# Calculated distance to the site's neighbours and change in volume per atom of point defects in crystals that contain gallium

We calculated the distance to the site's neighbours and change in volume per atom of 9 point defects in crystals that contain gallium. The method was PBE, and the program was CP2K.

\begin{tabular}{lrrrr}
\hline
crystal & crystal structure & defect & mean distance to neighbours (Å) & change in volume (\%) \\
\hline
Al5Ga2 & R-3m & 20\% Pb & 3.255 & 18.134 \\
Ga3Pd7 & C2/m & 7.14\% In & 2.894 & 1.952 \\
GaIn4As5 & Imm2 & 10\% Sn & 2.825 & 2.375 \\
GaIn5As6 & Pm & Pb-doped, cell of 24 atoms & 2.787 & 1.934 \\
Ga3InP4 & R3m & 6.25\% S & 2.507 & 1.105 \\
AlGa4P5 & I-4m2 & 10\% Ge & 2.479 & 1.681 \\
Sc2Al3GaN6 & Amm2 & 16.7\% C & 2.157 & 2.035 \\
Ga2InN3 & Cmc2\_1 & 25\% Si & 1.840 & -1.540 \\
AlGaB2N4 & P3m1 & Si-doped, cell of 32 atoms & 1.756 & -1.425 \\
\hline
\end{tabular}

The table shows a trend. When the distance to the site's neighbours is larger, the change in volume per atom is mostly larger too. Among the departures from this tendency is Pb-doped GaIn5As6. Its distance to the site's neighbours of 2.787 Å exceeds the 2.157 Å of Sc2Al3GaN6 with 16.7% C, whereas its change in volume per atom (1.934 %) is smaller than the 2.035 % found for Sc2Al3GaN6 with 16.7% C.